We calculated the mean nearest-neighbour distance and density of 8 crystals that contain antimony with PBE in CP2K 2026.2. The table collects the results.

| crystal | structure | mean nearest-neighbour distance (Å) | density (g/cm³) |
|---|---|---|---|
| B5SbN6 | P3m1 | 1.64 | 4.81 |
| Al4SbAs2P | Pm | 2.47 | 3.48 |
| AlGa5Sb2As4 | P1 | 2.53 | 4.90 |
| CsRbSb4S8 | P1 | 2.57 | 3.76 |
| Ga4Sb3As | R3m | 2.62 | 5.20 |
| In4SbAsP2 | C2 | 2.65 | 4.99 |
| GaIn5Sb6 | Cm | 2.81 | 5.33 |
| Sb2As2Te5Se | Pm | 2.85 | 5.85 |

Among these crystals, Sb2As2Te5Se has the highest density, at 5.85 g/cm³, and Al4SbAs2P the lowest density, at 3.48 g/cm³. Crystals with a higher density tend to have a larger mean nearest-neighbour distance. Against this tendency, B5SbN6 has a higher density than Al4SbAs2P (4.81 g/cm³ and 3.48 g/cm³) and still a smaller mean nearest-neighbour distance (1.64 Å and 2.47 Å). For B5SbN6 and AlGa5Sb2As4, the density is almost the same (4.81 g/cm³, 4.90 g/cm³), while the mean nearest-neighbour distance differs clearly (1.64 Å, 2.53 Å).